**Calculated volume per atom, density and band gap for crystals of space group P-1**

For 12 crystals of space group P-1, the volume per atom, density and band gap were calculated with rVV10, using the unnamed plane-wave code. The results are given in the following table. The mean atomic mass in the table is not a result of the calculations. It follows directly from the chemical formula.

| crystal | volume per atom (Å³) | mean atomic mass (u) | density (g/cm³) | band gap (eV) |
|---|---|---|---|---|
| Te6H2C7 | 20.935 | 57 | 4.504 | 0.152 |
| PTeH2C8F3 | 13.364 | 21 | 2.598 | 1.034 |
| H2C7S6 | 15.155 | 19 | 2.034 | 0.965 |
| C4S3N5 | 13.550 | 18 | 2.188 | 0.000 |
| H6C12S4N2Cl2O | 12.711 | 15 | 1.903 | 0.000 |
| PH2C8SF3 | 12.310 | 15 | 1.962 | 1.359 |
| H2C10SO2F4 | 11.535 | 14 | 1.986 | 2.626 |
| PH20C20S12O4F6 | 11.741 | 14 | 1.917 | 0.000 |
| H5C9Cl | 10.277 | 10 | 1.601 | 1.116 |
| PH13C16O2 | 9.427 | 8 | 1.477 | 1.134 |
| H9C11O | 9.001 | 7 | 1.381 | 1.965 |
| H12C11S | 9.064 | 7 | 1.346 | 2.550 |

In general, the volume per atom is larger where the mean atomic mass is higher. Against the tendency, PTeH2C8F3 shows a higher mean atomic mass than H2C7S6 (21 u against 19 u) together with a smaller volume per atom (13.364 Å³ against 15.155 Å³). Among these crystals the volume per atom is largest for Te6H2C7 (20.935 Å³) and smallest for H9C11O (9.001 Å³).